Table: Poisson's ratio, electronic permittivity and shear modulus of crystals of space group Cm

Using VASP at the PBE+D3(BJ) level, we calculated the Poisson's ratio, electronic permittivity and shear modulus of 11 crystals of space group Cm. The values are listed below.

<table>
<tr><th>crystal</th><th>Poisson's ratio</th><th>electronic relative permittivity</th><th>shear modulus (GPa)</th></tr>
<tr><td>Be2Br3Cl</td><td>0.2422</td><td>2.99</td><td>6.53</td></tr>
<tr><td>Mg4I5Br3</td><td>0.2588</td><td>3.98</td><td>10.24</td></tr>
<tr><td>WMoSe3S</td><td>0.2043</td><td>13.58</td><td>42.94</td></tr>
<tr><td>Be2BrCl3</td><td>0.2464</td><td>2.75</td><td>6.69</td></tr>
<tr><td>Mg2BrCl3</td><td>0.2521</td><td>3.01</td><td>12.59</td></tr>
<tr><td>BeSnS2</td><td>0.2384</td><td>8.58</td><td>18.52</td></tr>
<tr><td>ZnSnS2</td><td>0.2541</td><td>10.46</td><td>21.73</td></tr>
<tr><td>Mg2Br3Cl</td><td>0.2615</td><td>3.29</td><td>11.56</td></tr>
<tr><td>AlB2PN2</td><td>0.2421</td><td>5.90</td><td>50.21</td></tr>
<tr><td>WMo3S8</td><td>0.2033</td><td>12.69</td><td>46.23</td></tr>
<tr><td>Mg4I3Br5</td><td>0.2657</td><td>3.75</td><td>10.19</td></tr>
</table>

The highest electronic permittivity here is that of WMoSe3S, 13.58, and the lowest is found for Be2BrCl3, 2.75. As the shear modulus becomes higher, the electronic permittivity mostly becomes higher too, with some exceptions. Mg2BrCl3 and Mg4I5Br3 go against this tendency. The shear modulus is higher for Mg2BrCl3 (12.59 GPa) than for Mg4I5Br3 (10.24 GPa), whereas the electronic permittivity of Mg2BrCl3, 3.01, is lower than that of Mg4I5Br3, 3.98. Averaged over the 4 crystals that contain sulfur, the electronic permittivity is 11.33. The remaining crystals average 3.67.